# Computed effective hole masses of crystals of four elements

We calculated the effective hole masses of 9 crystals of four elements with r2SCAN+rVV10. The calculations were run in the unnamed plane-wave code, and the results are collected in the table below. The mean atomic mass is not a result of the calculations. It follows directly from the chemical formula.

```
crystal,structure,mean atomic mass (u),hole mass (mₑ)
MgSiAsP,I2_12_12_1,39.57,0.31
Al8Te2Se3S3,P3m1,50.26,0.32
MgGe4SnO6,Pmm2,44.13,0.81
Ca2AlAgTe4,I-42m,90.68,2.20
SiGe3Sn4O16,Imm2,40.70,1.43
AlGa2SbAs2,Pm,73.01,0.14
TaAlPb2O6,Amm2,71.83,0.49
TiZn2PbO6,R3,48.18,2.43
WMo3Te7Se,P3m1,120.32,1.34
```

The largest effective hole mass in the table belongs to TiZn2PbO6 (2.43 mₑ). The smallest effective hole mass belongs to AlGa2SbAs2 (0.14 mₑ). Sorting the table by the effective hole mass leaves the mean atomic mass without any clear pattern.

Not all crystals in this list are known to be makeable, and calculations like these cannot settle that. Some exist only on paper.